### Distance to the site's neighbours and change in volume per atom of point defects in crystals that contain mercury

Below are 11 point defects in crystals that contain mercury. We calculated their distance to the site's neighbours and change in volume per atom with PBEsol, using the unnamed plane-wave code.

| crystal | crystal structure | defect | mean distance to neighbours (Å) | change in volume (%) |
|---|---|---|---|---|
| HgCdTe2 | Cm | In-doped, cell of 36 atoms | 2.8438 | 0.802 |
| GaCuHg2Se4 | I-42m | Na-doped, cell of 32 atoms | 2.7202 | 0.090 |
| CuAgHgGeTe4 | I-4 | Ga-doped, cell of 40 atoms | 2.6971 | −0.325 |
| GaCuHg2S4 | I-4 | Al-doped, cell of 32 atoms | 2.3169 | −0.680 |
| Zn3CdHg4Te8 | R3m | Ga-doped, cell of 48 atoms | 2.6829 | −0.128 |
| HgSe | zinc blende | 12.5% Al | 2.4714 | −1.117 |
| HgTe | zinc blende | Sn-doped, cell of 32 atoms | 3.0125 | 1.699 |
| KHgAs | P6_3/mmc | 5.56% Sn | 2.6980 | 1.264 |
| HgS | zinc blende | Si-doped, cell of 54 atoms | 2.1839 | 0.026 |
| CaHg | Cmmm | In-doped, +1% biaxial strain in the (110) plane, cell of 32 atoms | 3.2768 | 0.210 |
| Ag2HgGeTe3S | Cm | Br-doped, cell of 32 atoms | 2.7021 | 2.834 |

HgSe with 12.5% Al has the smallest change in volume per atom of all entries. Br-doped Ag2HgGeTe3S has the largest change in volume per atom. Compare the distance to the site's neighbours and change in volume per atom columns. Mostly, where the distance to the site's neighbours is larger, the change in volume per atom is larger too. The trend is not strict. For In-doped CaHg the distance to the site's neighbours is 3.2768 Å, for Br-doped Ag2HgGeTe3S it is 2.7021 Å. So In-doped CaHg has the larger distance to the site's neighbours. But the change in volume per atom of In-doped CaHg (0.210 %) is smaller than that of Br-doped Ag2HgGeTe3S (2.834 %). Ga-doped CuAgHgGeTe4 and Br-doped Ag2HgGeTe3S have almost the same distance to the site's neighbours, 2.6971 Å and 2.7021 Å. Their change in volume per atom differs clearly: −0.325 % for Ga-doped CuAgHgGeTe4, 2.834 % for Br-doped Ag2HgGeTe3S.